### The substitution energy, distance to the site's neighbours and maximum gap near the Fermi level of point defects in crystals that contain sulfur

The substitution energy, distance to the site's neighbours and maximum gap near the Fermi level of 8 point defects in crystals that contain sulfur are shown below. They were computed with the unnamed plane-wave code at the PBEsol level.

| crystal | crystal structure | defect | substitution energy (eV) | mean distance to neighbours (Å) | max. gap near the Fermi level (eV) |
|---|---|---|---|---|---|
| ZnS | R3m | Au-doped, cell of 30 atoms | 2.7 | 2.427 | 1.570 |
| MgCd5S6 | P3m1 | As-doped, cell of 36 atoms | 2.4 | 2.571 | 0.890 |
| Cd3SeS2 | Cm | As-doped, cell of 36 atoms | 2.1 | 2.574 | 0.530 |
| ZnAg2SiS4 | Pc | Hg-doped, cell of 32 atoms | 1.3 | 2.519 | 1.418 |
| MgCdSeS | P3m1 | In-doped, cell of 36 atoms | 0.9 | 2.608 | 1.396 |
| In2S3 | R-3c | Bi-doped, cell of 40 atoms | 0.8 | 2.760 | 0.619 |
| SbS2 | – | Se-doped, sheet, cell of 30 atoms | 0.1 | 2.549 | 1.224 |
| CuBS2 | I-42d | O-doped, cell of 32 atoms | -1.5 | 1.424 | 1.641 |

Most crystals with a larger maximum gap near the Fermi level show a smaller distance to the site's neighbours. The tendency does not hold for In-doped MgCdSeS and As-doped MgCd5S6. The maximum gap near the Fermi level of In-doped MgCdSeS is larger: 1.396 eV against 0.890 eV. But its distance to the site's neighbours is larger: 2.608 Å against 2.571 Å. The energies refer to neutral defects, with atoms exchanged with the pure elements.